Crystals of three elements: effective electron mass and band gap

For 7 crystals of three elements I have put together the effective electron mass and band gap below. None of these numbers are measured. They come from PBE calculations run in ABINIT. The mean atomic mass is not a result of the calculations. It follows directly from the formula.

```
crystal          structure  mean atomic mass (u)  electron mass (mₑ)  band gap (eV)
GaIn3O6                 R3                 51.02               0.150            1.2
Ca2PF                P-3m1                 32.53               0.262            0.6
Ga2CoO4             spinel                 37.48               0.349            0.7
CsPbF3    cubic perovskite                 79.42               0.453            3.0
Hf2GeO6               C222                 58.40               0.644            4.4
Li6BrF5               P2/m                 18.04               0.724            3.2
Li6Hf2O7              C2/c                 34.04               0.813            4.5
```

- Li6Hf2O7 has the largest band gap in the table, at 4.5 eV. The smallest band gap belongs to Ca2PF, at 0.6 eV.
- There is a tendency for a larger band gap to go with a larger effective electron mass. It is a tendency, not a strict rule.
- The tendency does not hold for GaIn3O6 and Ca2PF. Although GaIn3O6 has a larger band gap (1.2 eV against 0.6 eV), its effective electron mass (0.150 mₑ) is smaller than that of Ca2PF (0.262 mₑ).